The table lists the band gap and net spin moment per atom of 8 crystals of space group R-3, calculated with revTPSS in VASP 6.6.1. Prior to these calculations, the structures were relaxed with r2SCAN. Unlike the other columns, the mean atomic mass is derived from the formula rather than calculated.

| crystal | mean atomic mass (u) | band gap (eV) | net moment per atom (μB) |
|---|---|---|---|
| CoPtBr6 | 91.68 | 0.7 | 0.375 |
| CoPtH6 | 32.51 | 0.0 | 0.125 |
| CoPtF6 | 46.00 | 1.3 | 0.375 |
| CoSnO3 | 45.13 | 0.3 | 0.600 |
| TiMnO3 | 30.16 | 1.6 | 0.000 |
| TiCoO3 | 30.96 | 0.7 | 0.600 |
| AlRuBi2O6 | 64.20 | 0.0 | 0.101 |
| CoPtCl6 | 58.34 | 1.0 | 0.375 |

Across these crystals, the band gap does not follow the net spin moment per atom in any clear way.